### A table of mean nearest-neighbour distance and band gap for single layers that contain arsenic

This table collects calculated values for 10 single layers that contain arsenic. The properties shown are mean nearest-neighbour distance and band gap, and every value comes from PBE calculations in Quantum ESPRESSO 7.5.

```
crystal     mean nearest-neighbour distance (Å)  band gap (eV)
SbAsTe2Se                                  2.91            0.7
BiAsTeSe2                                  2.83            0.9
As2I3Br2Cl                                 2.68            2.4
GaAs                                       2.37            0.0
As2Se2S                                    2.35            1.9
As4SeS5                                    2.30            2.2
As2S3                                      2.29            2.3
SbAsN2                                     1.96            1.8
BAs                                        1.96            0.8
AsN                                        1.91            1.9
```

The band gap and the mean nearest-neighbour distance show no clear connection in these results. Of all the crystals in the table, SbAsTe2Se has the largest mean nearest-neighbour distance, at 2.91 Å, and AsN has the smallest mean nearest-neighbour distance, at 1.91 Å.